Here we turn to 6 crystals that contain vanadium. Their density of states near the Fermi level, net spin moment per atom and degree of spin polarisation near the Fermi level, as calculated with PW91 in SIESTA, are listed in the table that follows. The starting point for these calculations was a set of structures already relaxed with PBE. Only the mean atomic mass stands apart from the calculated values, because it is determined by the formula.

```json
[
  {"crystal": "TaVSe5 (I4mm)", "DOS within 0.2 eV of the Fermi level (states/eV per atom)": 0.530, "net moment per atom (μB)": 0.13, "degree of spin polarisation (%)": 49.6, "mean atomic mass (u)": 89.5},
  {"crystal": "VWO4 (Cmmm)", "DOS within 0.2 eV of the Fermi level (states/eV per atom)": 0.418, "net moment per atom (μB)": 0.35, "degree of spin polarisation (%)": 67.6, "mean atomic mass (u)": 49.8},
  {"crystal": "TaVO4 (Cmmm)", "DOS within 0.2 eV of the Fermi level (states/eV per atom)": 0.511, "net moment per atom (μB)": 0.33, "degree of spin polarisation (%)": 96.4, "mean atomic mass (u)": 49.3},
  {"crystal": "VO2 (rutile)", "DOS within 0.2 eV of the Fermi level (states/eV per atom)": 0.507, "net moment per atom (μB)": 0.33, "degree of spin polarisation (%)": 99.6, "mean atomic mass (u)": 27.6},
  {"crystal": "TiVO4 (I-4m2)", "DOS within 0.2 eV of the Fermi level (states/eV per atom)": 0.527, "net moment per atom (μB)": 0.17, "degree of spin polarisation (%)": 97.8, "mean atomic mass (u)": 27.1},
  {"crystal": "TiVO4 (Cmmm)", "DOS within 0.2 eV of the Fermi level (states/eV per atom)": 0.494, "net moment per atom (μB)": 0.17, "degree of spin polarisation (%)": 100.0, "mean atomic mass (u)": 27.1}
]
```

The density of states near the Fermi level ranges from 0.418 states/eV per atom for VWO4 up to 0.530 states/eV per atom for TaVSe5. We can see a general tendency here: where the density of states near the Fermi level is higher, the net spin moment per atom is mostly smaller. TaVO4 is one case that doesn't fit. Its density of states near the Fermi level of 0.511 states/eV per atom is higher than the 0.494 states/eV per atom of TiVO4 (Cmmm). Its net spin moment per atom of 0.33 μB is larger than the 0.17 μB of TiVO4 (Cmmm).